Overview of minimum direct gaps for crystals of space group R3m

Below are 10 crystals of space group R3m with their minimum direct gaps, as calculated in FLEUR with PBEsol. The crystal structures had been relaxed with PBE before these calculations. Keep in mind that the mean atomic mass is worked out from the formula alone.

```json
[
  {"crystal": "Al3InSb4", "mean atomic mass (u)": 85.4, "minimum direct gap (eV)": 0.5},
  {"crystal": "BaTiO3", "mean atomic mass (u)": 46.6, "minimum direct gap (eV)": 3.0},
  {"crystal": "GeSe", "mean atomic mass (u)": 75.8, "minimum direct gap (eV)": 0.5},
  {"crystal": "CdZnS2", "mean atomic mass (u)": 60.5, "minimum direct gap (eV)": 1.1},
  {"crystal": "Ga2AsP", "mean atomic mass (u)": 61.3, "minimum direct gap (eV)": 0.7},
  {"crystal": "SiSnC2", "mean atomic mass (u)": 42.7, "minimum direct gap (eV)": 2.1},
  {"crystal": "ScAgPBr", "mean atomic mass (u)": 65.9, "minimum direct gap (eV)": 1.7},
  {"crystal": "LiAlO2", "mean atomic mass (u)": 16.5, "minimum direct gap (eV)": 5.3},
  {"crystal": "AlBiO3", "mean atomic mass (u)": 56.8, "minimum direct gap (eV)": 2.9},
  {"crystal": "Mg2Zn2CdO5", "mean atomic mass (u)": 37.2, "minimum direct gap (eV)": 0.8}
]
```

Crystals that contain oxygen (4 of them) have a mean minimum direct gap of 3.0 eV, compared with 1.1 eV for the others. On the whole, the minimum direct gap and the mean atomic mass move in opposite directions: a larger minimum direct gap tends to come with a lower mean atomic mass. AlBiO3 and Mg2Zn2CdO5 go the other way. Although the minimum direct gap of AlBiO3 (2.9 eV) is larger than that of Mg2Zn2CdO5 (0.8 eV), the mean atomic mass of AlBiO3 (56.8 u) is higher than that of Mg2Zn2CdO5 (37.2 u).